Using UPET at the PET-MAD-S 1.6 level, I obtained the surface energy and mean nearest-neighbour distance of 9 films that contain indium, as listed below.

```json
[
  {"crystal": "InAgSeS(11-20)", "crystal structure": "R3m", "film": "7.7 Å", "surface energy (J/m²)": 0.280, "mean nearest-neighbour distance (Å)": 2.5053},
  {"crystal": "InTlS2(11-20)", "crystal structure": "R-3m", "film": "7.7 Å", "surface energy (J/m²)": 0.314, "mean nearest-neighbour distance (Å)": 2.6501},
  {"crystal": "LiIn(110)", "crystal structure": "CsCl type", "film": "18.9 Å", "surface energy (J/m²)": 0.505, "mean nearest-neighbour distance (Å)": 2.9814},
  {"crystal": "In2Ag(101)", "crystal structure": "I4/mcm", "film": "11.2 Å", "surface energy (J/m²)": 0.560, "mean nearest-neighbour distance (Å)": 2.8751},
  {"crystal": "Ga2In2As3P(010)", "crystal structure": "Cm", "film": "8.2 Å", "surface energy (J/m²)": 0.562, "mean nearest-neighbour distance (Å)": 2.4542},
  {"crystal": "AlInAsP(11-20)", "crystal structure": "R3m", "film": "8.1 Å", "surface energy (J/m²)": 0.659, "mean nearest-neighbour distance (Å)": 2.4284},
  {"crystal": "Ga3In2As5(100)", "crystal structure": "I-4m2", "film": "6.2 Å", "surface energy (J/m²)": 0.670, "mean nearest-neighbour distance (Å)": 2.5008},
  {"crystal": "Sc2InN3(010)", "crystal structure": "Immm", "film": "4.6 Å", "surface energy (J/m²)": 1.179, "mean nearest-neighbour distance (Å)": 2.2052},
  {"crystal": "Sc5InN6(100)", "crystal structure": "C2/m", "film": "9.5 Å", "surface energy (J/m²)": 2.885, "mean nearest-neighbour distance (Å)": 2.1268}
]
```

The surface energy is highest for Sc5InN6(100), with 2.885 J/m², and lowest for InAgSeS(11-20), with 0.280 J/m². The surface energy and the mean nearest-neighbour distance tend to move in opposite directions: where the surface energy is higher, the mean nearest-neighbour distance is mostly smaller. The tendency does not hold for LiIn(110) and InAgSeS(11-20): although the surface energy of LiIn(110) (0.505 J/m²) is higher than that of InAgSeS(11-20) (0.280 J/m²), the mean nearest-neighbour distance of LiIn(110) (2.9814 Å) is larger than that of InAgSeS(11-20) (2.5053 Å).